What follows is a table of 11 crystals that contain sulfur with their band gap and volume per atom. None of the values is measured. All were calculated at the PBEsol level using VASP.

| crystal | structure | band gap (eV) | volume per atom (Å³) |
|---|---|---|---|
| Zr2Ti2SeS7 | Cm | 0.00 | 20.97 |
| Mn3Co3S2O4 | C2/m | 0.00 | 10.06 |
| GeSb2Te2S2 | Imm2 | 0.00 | 27.27 |
| ZrMoCS | P6_3mc | 0.00 | 13.70 |
| ZrTiSe3S | Amm2 | 0.00 | 23.02 |
| BaS2 | I4/mmm | 1.12 | 27.26 |
| K2S3 | Cmc2_1 | 1.24 | 26.16 |
| Zn3Se2S | Imm2 | 1.43 | 21.30 |
| Mg8TeSeS6 | Cm | 1.76 | 24.12 |
| Mg8Se3S5 | P3m1 | 2.59 | 23.83 |
| Mg4CdS5 | I-4m2 | 2.60 | 22.96 |

Of all the crystals listed, GeSb2Te2S2 has the largest volume per atom (27.27 Å³) and Mn3Co3S2O4 the smallest (10.06 Å³). Knowing the volume per atom of a crystal in this table tells us little about its band gap. GeSb2Te2S2 and BaS2 have nearly the same volume per atom, 27.27 Å³ and 27.26 Å³, yet their band gaps differ clearly: 0.00 eV against 1.12 eV.